**Crystals of three elements: band gap and net spin moment per atom**

Values of band gap and net spin moment per atom for 10 crystals of three elements follow. They were calculated with HSE06 in VASP. The structures used here were relaxed with PBE in advance. The mean atomic mass requires no calculation, only the formula.

```
crystal                mean atomic mass (u)  band gap (eV)  net moment per atom (μB)
KNiF3 (P4/mmm)                         31.0          5.262                      0.00
GdNiSb (half-Heusler)                 112.6          0.385                      2.33
ZrCrN2 (P-6m2)                         42.8          0.000                      0.54
EuSnN2 (P3m1)                          74.7          0.000                      1.65
CuClF (half-Heusler)                   39.3          0.000                      0.33
EuAgAs (P6_3/mmc)                     111.6          0.000                      2.33
V4AlTe8 (F-43m)                        96.3          0.000                      0.54
Mn3SnO (P-4m2)                         59.9          0.000                      0.00
CaRuO3 (I4/mcm)                        37.8          0.000                      0.40
Mn3GaN (Pm-3m)                         49.7          0.000                      1.93
```

Crystals with a larger net spin moment per atom mostly have a higher mean atomic mass. Compared with Mn3SnO, CaRuO3 has the larger net spin moment per atom (0.40 μB against 0.00 μB), yet its mean atomic mass of 37.8 u is lower than the 59.9 u of Mn3SnO.